The table below lists the ionisation energy, electron affinity and minimum direct gap of 10 films with (10-10) faces that contain sulfur, as calculated with HSE06@PBE in GPAW 26.7.0. Before the calculations, the structures were relaxed with r2SCAN.

\begin{tabular}{lrrrrr}
\hline
crystal & crystal structure & film & ionisation energy (eV) & electron affinity (eV) & minimum direct gap (eV) \\
\hline
CdS(10-10) & NiAs type & 6.6 Å & 6.2 & 4.654 & 1.55 \\
KBiS2(10-10) & R-3m & 7.2 Å & 5.1 & 4.046 & 1.05 \\
Cd2SeS(10-10) & P6\_3mc & 3.7 Å & 6.2 & 3.716 & 2.50 \\
CdPbSeS(10-10) & P6\_3mc & 10.7 Å & 5.7 & 3.618 & 2.14 \\
MgS(10-10) & P6\_3mc & 10.4 Å & 5.0 & 3.542 & 1.48 \\
ZnS(10-10) & wurtzite & 6.6 Å & 6.8 & 3.249 & 3.55 \\
ZnPbSeS(10-10) & P6\_3mc & 6.8 Å & 5.9 & 3.186 & 2.88 \\
Mg3Se2S(10-10) & P-3m1 & 6.6 Å & 4.9 & 3.148 & 1.78 \\
Mg2SnS3(10-10) & P-3m1 & 13.1 Å & 4.6 & 2.981 & 1.66 \\
BeS(10-10) & wurtzite & 11.8 Å & 7.0 & 2.495 & 5.22 \\
\hline
\end{tabular}

At the upper end of the range of ionisation energies stands BeS(10-10) with 7.0 eV, and at the lower end Mg2SnS3(10-10) with 4.6 eV. As a rule, those crystals whose ionisation energy is higher also have a minimum direct gap that is larger. Not every crystal fits. KBiS2(10-10) has a higher ionisation energy than Mg2SnS3(10-10) (5.1 eV against 4.6 eV), but a smaller minimum direct gap (1.05 eV against 1.66 eV). A further counterexample is provided by CdS(10-10) and CdPbSeS(10-10). Although the ionisation energy of CdS(10-10) is higher (6.2 eV against 5.7 eV), its minimum direct gap is smaller, at 1.55 eV as opposed to 2.14 eV for CdPbSeS(10-10). A mean ionisation energy of 4.8 eV is found for the 3 entries that contain magnesium, against 6.1 eV for the rest of the table.